# Computed mean nearest-neighbour distance and formation energy of crystals of space group Amm2

I ran LDA calculations in GPAW for 12 crystals of space group Amm2, and the table collects the resulting mean nearest-neighbour distance and formation energy. The mean atomic mass is listed for reference. It is fixed by the formula rather than computed.

```
crystal,mean nearest-neighbour distance (Å),mean atomic mass (u),formation energy (eV/atom)
Hf2Ti7,2.6456,76.89,0.015
ZrTiGe2,2.6198,71.09,-0.613
WMoSi2Ge2,2.6096,80.20,-0.302
CaHfSi2,2.5901,68.68,-0.573
Al2Ga2Sb3P,2.5040,73.71,-0.178
Al4SbAs3,2.4663,56.81,-0.364
Al4SbAs2P,2.4257,51.31,-0.382
TiCoSi4,2.4103,36.52,-0.377
Sr3CaZn2N4,2.0559,48.97,-0.835
SrCa3Zn2N4,2.0281,39.46,-0.911
PbTiO3,1.9730,60.61,-2.618
TiGeO3,1.8469,33.70,-2.492
```

Crystals with a larger mean nearest-neighbour distance tend to have a higher mean atomic mass as well, though this is a tendency rather than a strict rule. The trend does not hold everywhere. TiCoSi4 has a larger mean nearest-neighbour distance than PbTiO3 (2.4103 Å vs. 1.9730 Å), and still its mean atomic mass (36.52 u) is lower than that of PbTiO3 (60.61 u). Looking at the mean nearest-neighbour distance, the range runs from 1.8469 Å for TiGeO3 up to 2.6456 Å for Hf2Ti7.